For 6 films that contain zinc, the band gap, electron affinity and ionisation energy given below were calculated with rev-vdW-DF2 using VASP. Structural relaxation preceded the calculations and was done with PBEsol.

```
crystal,crystal structure,film,band gap (eV),electron affinity (eV),ionisation energy (eV)
MgZnO2(10-10),R-3m,5.2 Å,0.6,3.6,4.2
ZnTe(10-10),wurtzite,14.8 Å,1.5,3.7,5.3
ZnSe(110),zinc blende,10.0 Å,1.7,4.1,5.8
ZnSnP2(110),I-42d,4.0 Å,1.1,4.4,5.5
ZnO(100),–,"11 Å, Zn at the surface",1.0,4.9,5.9
Zn3CdO4(100),–,"11 Å, Cd at the surface",0.7,5.1,5.8
```

- The ionisation energy broadly follows the electron affinity: crystals whose electron affinity is larger mostly have a higher ionisation energy.
- The tendency does not hold for ZnSnP2(110) and ZnSe(110): the electron affinity of ZnSnP2(110) is larger (4.4 eV against 4.1 eV), while its ionisation energy is lower (5.5 eV against 5.8 eV).
- The ionisation energy ranges from 4.2 eV for MgZnO2(10-10) to 5.9 eV for ZnO(100).